Calculated elastic constant C13, shear modulus and elastic constant C11 for crystals of space group P4/mmm

This table holds calculated elastic constant C13, shear modulus and elastic constant C11 for 14 crystals of space group P4/mmm. The method was MACE-MPA-0, run in MACE 0.3.16.

```
crystal      C13 (GPa)  shear modulus (GPa)  C11 (GPa)
WMoSi2Ge2           90               153.34     409.00
ZrRuN2             202                70.85     363.79
LuTiSO2             47                42.74     338.17
La3Al2RuO9         135                83.95     335.12
Ba2CaHf3O9          85                89.07     313.03
TiTaCo6            178                97.41     298.32
Fe3Pd4Pt           150                74.27     297.41
EuZrSO2             30                46.29     258.50
Ba2LaVCu2O8         57                55.27     223.13
Y6ZnInC2            40                50.79     141.79
SrPbO2              54                40.13     137.95
Mg2CdSnSe4          35                26.47      94.90
Ga2TeS              31                25.90      90.53
Na6BiAs             19                 9.56      45.46
```

Of all the crystals here, WMoSi2Ge2 has the highest elastic constant C11: 409.00 GPa. At the other end sits Na6BiAs, with 45.46 GPa. Crystals with a higher elastic constant C11 tend to have a higher shear modulus as well. The rule is not strict. Compare ZrRuN2 and TiTaCo6. ZrRuN2 has the higher elastic constant C11, 363.79 GPa against 298.32 GPa. But its shear modulus, 70.85 GPa, is lower than the 97.41 GPa of TiTaCo6.